Crystals of three elements and their calculated volume per atom, Debye temperature and shear modulus

The following table reports the volume per atom, Debye temperature and shear modulus of 8 crystals of three elements. All values were computed at the rigid-ion Morse level with LAMMPS 22 Jul 2025.

| crystal | structure | volume per atom (Å³) | elastic Debye temperature (K) | shear modulus (GPa) |
|---|---|---|---|---|
| ZrSiO4 | F-43m | 24.38 | 344 | 18.09 |
| BaSrO2 | P-3m1 | 18.94 | 292 | 30.93 |
| Ba2Sn3O8 | C2/m | 16.35 | 315 | 33.96 |
| MgZr2O5 | Cmcm | 13.81 | 554 | 68.69 |
| ZrTiO4 | I-4m2 | 12.91 | 597 | 76.79 |
| ScAlO3 | P4/mbm | 9.86 | 821 | 114.64 |
| TiSnO4 | P-42_1m | 11.20 | 694 | 125.55 |
| Si3GeO8 | P2/m | 8.61 | 913 | 145.47 |

For most of the crystals, a higher shear modulus goes together with a smaller volume per atom. Not all crystals follow this pattern. The shear modulus is higher for TiSnO4 (125.55 GPa) than for ScAlO3 (114.64 GPa), whereas the volume per atom of TiSnO4 (11.20 Å³) is larger than that of ScAlO3 (9.86 Å³). The shear modulus ranges from 18.09 GPa for ZrSiO4 to 145.47 GPa for Si3GeO8.